Listed below are 10 films that contain hafnium with their work function and density of states near the Fermi level, as calculated with PBEsol in GPAW with local orbitals. The geometries used here came from an earlier relaxation with PBE.

```
crystal          crystal structure                    film  work function (eV)  DOS within 0.2 eV of the Fermi level (states/eV per atom)
HfNbC2(11-20)                 R-3m                   9.7 Å                3.75                                                        0.4
HfIrSi2(010)                Pmn2_1                  11.5 Å                3.79                                                        0.4
HfTiSi2(100)                     –  7 Å, Ti at the surface                3.84                                                        0.6
HfVAs(001)                       –  7 Å, As at the surface                2.97                                                        0.6
Hf2TiVSi4(100)                   –   7 Å, V at the surface                4.07                                                        0.7
Hf2TiNbSi4(100)                  –  7 Å, Nb at the surface                4.02                                                        0.7
HfVGa(001)                       –  7 Å, Ga at the surface                3.62                                                        0.7
HfVGe(001)                       –  7 Å, Ge at the surface                3.29                                                        0.8
HfAl2(10-10)              P6_3/mmc                   4.5 Å                3.97                                                        0.8
HfVPb(001)                       –  7 Å, Pb at the surface                3.70                                                        1.5
```

Sorting the crystals by work function left their values of density of states near the Fermi level without any clear pattern. Divided into the 3 crystals that contain titanium and the remaining ones, the table gave mean values of work function of 3.98 eV and 3.58 eV. No crystal in the table exceeded Hf2TiVSi4(100) in work function, which came to 4.07 eV, and none fell below HfVAs(001), at 2.97 eV.